Table of maximum zone-centre phonon frequency without LO shift, lattice parameter a and density, crystals with the Heusler structure

Calculated values (SevenNet-l3i5, SevenNet) of the maximum zone-centre phonon frequency without LO shift, lattice parameter a and density are tabulated for 9 crystals with the Heusler structure. Mean atomic masses are taken from the formulas, not from the calculations.

```json
[
  {"crystal": "Ta2OsMo", "max. phonon at Γ, no LO shift (cm⁻¹)": 146, "mean atomic mass (u)": 162.02, "a (Å)": 6.41, "density (g/cm³)": 16.3},
  {"crystal": "Fe2RuPb", "max. phonon at Γ, no LO shift (cm⁻¹)": 176, "mean atomic mass (u)": 104.99, "a (Å)": 6.27, "density (g/cm³)": 11.3},
  {"crystal": "Co2PtGe", "max. phonon at Γ, no LO shift (cm⁻¹)": 229, "mean atomic mass (u)": 96.39, "a (Å)": 5.90, "density (g/cm³)": 12.5},
  {"crystal": "TlFeCo2", "max. phonon at Γ, no LO shift (cm⁻¹)": 178, "mean atomic mass (u)": 94.52, "a (Å)": 6.05, "density (g/cm³)": 11.4},
  {"crystal": "Ni2RuSn", "max. phonon at Γ, no LO shift (cm⁻¹)": 179, "mean atomic mass (u)": 84.29, "a (Å)": 6.05, "density (g/cm³)": 10.1},
  {"crystal": "Li2InPb", "max. phonon at Γ, no LO shift (cm⁻¹)": 222, "mean atomic mass (u)": 83.97, "a (Å)": 6.98, "density (g/cm³)": 6.6},
  {"crystal": "Li2InSn", "max. phonon at Γ, no LO shift (cm⁻¹)": 246, "mean atomic mass (u)": 61.85, "a (Å)": 6.85, "density (g/cm³)": 5.1},
  {"crystal": "LiGa2Ni", "max. phonon at Γ, no LO shift (cm⁻¹)": 406, "mean atomic mass (u)": 51.27, "a (Å)": 5.92, "density (g/cm³)": 6.6},
  {"crystal": "MnNi2Si", "max. phonon at Γ, no LO shift (cm⁻¹)": 234, "mean atomic mass (u)": 50.10, "a (Å)": 5.68, "density (g/cm³)": 7.3}
]
```

LiGa2Ni has the highest maximum zone-centre phonon frequency without LO shift (406 cm⁻¹) and Ta2OsMo the lowest maximum zone-centre phonon frequency without LO shift (146 cm⁻¹). A higher mean atomic mass tends to go with a lower maximum zone-centre phonon frequency without LO shift, though not in every case. An exception is Co2PtGe: its mean atomic mass is higher than that of Ni2RuSn (96.39 u against 84.29 u), yet its maximum zone-centre phonon frequency without LO shift is higher (229 cm⁻¹ against 179 cm⁻¹).